### Calculated density of states near the Fermi level and Fermi velocity of crystals of space group P4/mmm

Calculations with PBE, run in FLEUR, provide the density of states near the Fermi level and Fermi velocity of the 10 crystals of space group P4/mmm listed below. All calculations start from geometries that had been relaxed with PBEsol.

```
crystal  DOS within 0.2 eV of the Fermi level (states/eV per atom)  mean Fermi velocity (×10⁵ m/s)
Ga2TeS                                                        0.32                             9.3
TaNbC2                                                        0.34                             8.7
LiInPt2                                                       0.30                             8.1
TiNbCN                                                        0.38                             7.2
ZrGeN2                                                        0.39                             6.9
AuPt                                                          0.80                             5.2
Ga2FeAu                                                       0.48                             4.1
AlCo2Mo                                                       0.47                             3.9
Co2RuMo                                                       0.83                             3.3
Co3Pd                                                         1.12                             3.1
```

Among the crystals in the table, Ga2TeS has the highest Fermi velocity, at 9.3 ×10⁵ m/s, while Co3Pd has the lowest, at 3.1 ×10⁵ m/s. A higher density of states near the Fermi level is usually accompanied by a lower Fermi velocity in this table. An exception is AuPt compared with AlCo2Mo. Its density of states near the Fermi level is higher: 0.80 states/eV per atom versus 0.47 states/eV per atom. Its Fermi velocity is higher: 5.2 ×10⁵ m/s versus 3.9 ×10⁵ m/s. A mean Fermi velocity of 3.4 ×10⁵ m/s is found for the 3 entries that contain cobalt, against 7.1 ×10⁵ m/s for the rest of the table.